# Films with (11-20) faces: surface energy and mean nearest-neighbour distance

Below are 13 films with (11-20) faces with their surface energy and mean nearest-neighbour distance. The values come from CHGNet 0.3.0 calculations in the chgnet package.

| crystal | crystal structure | film | surface energy (J/m²) | mean nearest-neighbour distance (Å) |
|---|---|---|---|---|
| CdHgTeS(11-20) | P3m1 | 8.7 Å | 0.06 | 2.5966 |
| AlN(11-20) | wurtzite | 6.2 Å | 1.68 | 1.8343 |
| NaTaO3(11-20) | R3c | 5.5 Å | 0.67 | 1.9968 |
| NaAlO2(11-20) | R-3m | 4.3 Å | 1.15 | 1.9594 |
| Al3Cu2(11-20) | P-3m1 | 4.1 Å | 0.76 | 2.5266 |
| BaCaF4(11-20) | R-3m | 6.3 Å | 0.40 | 2.3883 |
| Si3C(11-20) | P3m1 | 11.8 Å | 0.66 | 1.9978 |
| InCuO2(11-20) | R-3m | 5.0 Å | 0.53 | 1.8952 |
| In2SbAs(11-20) | R3m | 8.9 Å | 0.13 | 2.6773 |
| InAlN2(11-20) | R3m | 6.6 Å | 0.87 | 1.9180 |
| Y2ZnNiO6(11-20) | R-3 | 8.1 Å | 0.64 | 1.9745 |
| AlGaSbP(11-20) | P3m1 | 4.1 Å | 0.35 | 2.4070 |
| LiCoO2(11-20) | R-3m | 7.1 Å | 0.79 | 1.9177 |

AlN(11-20) has the highest surface energy in the table (1.68 J/m²) and CdHgTeS(11-20) the lowest (0.06 J/m²). Where the surface energy is higher, the mean nearest-neighbour distance is mostly smaller. Al3Cu2(11-20) and InCuO2(11-20) go against this: Al3Cu2(11-20) has the higher surface energy (0.76 J/m² against 0.53 J/m²), yet its mean nearest-neighbour distance is larger (2.5266 Å against 1.8952 Å).